The table gives change in volume per atom and distance to the site's neighbours for 15 point defects in crystals that contain gallium, calculated with PET-OMat-S in UPET.

| crystal | crystal structure | defect | change in volume (%) | mean distance to neighbours (Å) |
|---|---|---|---|---|
| Ga8SbAs7 | R3m | In-doped, cell of 48 atoms | 0.945 | 2.64 |
| Ga2SbAs | P-4m2 | Se-doped, cell of 32 atoms | -0.625 | 2.63 |
| Ga2InAs2P | Imm2 | 10% S | -0.085 | 2.57 |
| GaIn3P4 | Amm2 | Sn-doped, −0.75% biaxial strain in the (001) plane, cell of 32 atoms | 1.016 | 2.56 |
| Ga3B4P7 | I-4m2 | 25% Sn | 13.029 | 2.55 |
| GaCuS2 | Pmn2_1 | 25% Ge | 2.582 | 2.52 |
| Ga3In3Sb2As4 | P3m1 | Ge-doped, cell of 36 atoms | -1.437 | 2.48 |
| AlGaInAs3 | P3m1 | 11.1% Si | -0.077 | 2.45 |
| Ga7Sb3As3P | P1 | Be-doped, cell of 28 atoms | -2.398 | 2.37 |
| GaN | wurtzite | Te-doped, cell of 36 atoms | 3.129 | 2.23 |
| Ga6PN5 | P3m1 | 6.67% O | 1.252 | 2.10 |
| AlGa2In3N6 | Cm | 5.56% C | 0.646 | 2.06 |
| Ga2AsP | R3m | C-doped, cell of 28 atoms | -4.633 | 2.04 |
| AlGa5N6 | Cm | 10% Zn | 0.772 | 2.04 |
| Sc2AlGaO6 | R3 | Ti-doped, cell of 40 atoms | -0.471 | 2.03 |

No clear pattern links the change in volume per atom to the distance to the site's neighbours among these crystals. Of the crystals listed, Ga3B4P7 with 25% Sn has the largest change in volume per atom (13.029 %). The smallest belongs to C-doped Ga2AsP (-4.633 %).